Here are the formation energy, volume per atom and density of 19 crystals of space group Pmm2 that contain oxygen, as obtained from PBEsol calculations with VASP 6.6.1. The calculations do not produce the mean atomic mass. It is taken from the formula.

| crystal | formation energy (eV/atom) | mean atomic mass (u) | volume per atom (Å³) | density (g/cm³) |
|---|---|---|---|---|
| Hf3TiO8 | -3.47 | 59 | 10.57 | 9.3 |
| Zr2HfMoO8 | -3.09 | 49 | 10.60 | 7.6 |
| Hf3NbO8 | -3.33 | 63 | 10.68 | 9.8 |
| ZrHf2SnO8 | -3.11 | 58 | 11.08 | 8.7 |
| K2MgTiO4 | -2.28 | 27 | 12.55 | 3.5 |
| K2TaNbO6 | -2.70 | 45 | 12.74 | 5.8 |
| ZrTiGe2O6 | -2.30 | 38 | 13.07 | 4.8 |
| LiTi2AlO6 | -2.76 | 23 | 13.07 | 2.9 |
| SrCaZrTiO6 | -3.28 | 36 | 13.08 | 4.6 |
| Sr2ScTaO6 | -3.24 | 50 | 13.22 | 6.2 |
| WTeO6 | -1.49 | 51 | 13.68 | 6.2 |
| CaHf2PbO6 | -3.02 | 70 | 13.79 | 8.4 |
| KHf2BiO6 | -2.79 | 70 | 13.89 | 8.4 |
| Ba2ScNbO6 | -3.18 | 51 | 13.97 | 6.0 |
| KScZr2O6 | -3.12 | 36 | 14.16 | 4.3 |
| ZnCd3O4 | -1.09 | 58 | 14.38 | 6.7 |
| TaNbV2O8 | -2.51 | 42 | 17.67 | 3.9 |
| ZrNb3O8 | -2.71 | 41 | 18.63 | 3.7 |
| K2Al2TeSO2 | -1.49 | 40 | 22.05 | 3.0 |

There is a tendency for the density to be higher where the mean atomic mass is higher. TaNbV2O8 and ZrTiGe2O6 go against this: the mean atomic mass of TaNbV2O8 is higher (42 u against 38 u), yet its density is lower (3.9 g/cm³ against 4.8 g/cm³). Comparing TaNbV2O8 with ZrTiGe2O6, the mean atomic mass favours TaNbV2O8, yet ZrTiGe2O6 is denser. The atoms of TaNbV2O8 occupy 17.67 Å³ each, against 13.07 Å³ in ZrTiGe2O6, and since density is mass per atom over volume per atom, this accounts for the result.